The density, minimum optical phonon frequency and maximum zone-centre phonon frequency without LO shift shown here for 8 crystals of space group P6_3/m were obtained by calculation, with MACE-MPA-0 as the method and MACE 0.3.16 as the program.

| crystal | density (g/cm³) | min. optical phonon at Γ (cm⁻¹) | max. phonon at Γ, no LO shift (cm⁻¹) |
|---|---|---|---|
| Sb3Te4 | 5.993 | -32.41 | 147 |
| Ge3N4 | 5.131 | 106.80 | 810 |
| Ba3FeN3 | 5.224 | 66.85 | 665 |
| SiN2O7 | 2.739 | -933.47 | 933 |
| SiAs2O7 | 3.553 | -29.82 | 987 |
| Si3N4 | 3.145 | 177.09 | 976 |
| Sn3N4 | 5.727 | -47.71 | 705 |
| Ta3Te4 | 9.674 | 39.56 | 177 |

The highest density in the table belongs to Ta3Te4, at 9.674 g/cm³, and the lowest to SiN2O7, at 2.739 g/cm³. If we compare the maximum zone-centre phonon frequency without LO shift with the density, the one generally rises as the other falls, though not in every case. The tendency does not always hold. For SiAs2O7 the maximum zone-centre phonon frequency without LO shift is 987 cm⁻¹, for SiN2O7 it is 933 cm⁻¹. The density of SiAs2O7 is 3.553 g/cm³, which is higher than the 2.739 g/cm³ of SiN2O7. The 3 crystals that contain silicon have a mean density of 3.146 g/cm³, the others one of 6.350 g/cm³.

Where a frequency in the table carries a minus sign, it stands for an imaginary mode. Such a mode indicates that the structure, as given, is not stable.